Data set: minimum direct gap and mean nearest-neighbour distance of single layers that contain sulfur

This table lists the minimum direct gap and mean nearest-neighbour distance of 10 single layers that contain sulfur. We calculate all values with optB88-vdW in CP2K 2026.2.

\begin{tabular}{lrr}
\hline
crystal & minimum direct gap (eV) & mean nearest-neighbour distance (Å) \\
\hline
Hf3Te2Se3S & 0.296 & 2.6818 \\
GeSb2Te2S2 & 0.512 & 2.8433 \\
Sb2As2Te5S & 0.530 & 2.8380 \\
CdSnBi2S6 & 1.051 & 2.5943 \\
CdSnSb2S6 & 1.306 & 2.4889 \\
SnSeS & 1.312 & 2.6834 \\
CdSnAs2S6 & 1.441 & 2.3329 \\
MoSeS & 1.527 & 2.4836 \\
CdSnP2S6 & 2.188 & 2.2072 \\
Al2SeS & 2.807 & 2.4003 \\
\hline
\end{tabular}

The mean nearest-neighbour distance and the minimum direct gap tend to move in opposite directions: a larger mean nearest-neighbour distance usually comes with a smaller minimum direct gap. Compare Sb2As2Te5S with Hf3Te2Se3S: Sb2As2Te5S has a larger mean nearest-neighbour distance (2.8380 Å against 2.6818 Å), and still its minimum direct gap is larger (0.530 eV against 0.296 eV).

Hf3Te2Se3S and SnSeS match closely in mean nearest-neighbour distance (2.6818 Å against 2.6834 Å) and still differ clearly in minimum direct gap (0.296 eV against 1.312 eV). The mean nearest-neighbour distance ranges from 2.2072 Å for CdSnP2S6 to 2.8433 Å for GeSb2Te2S2.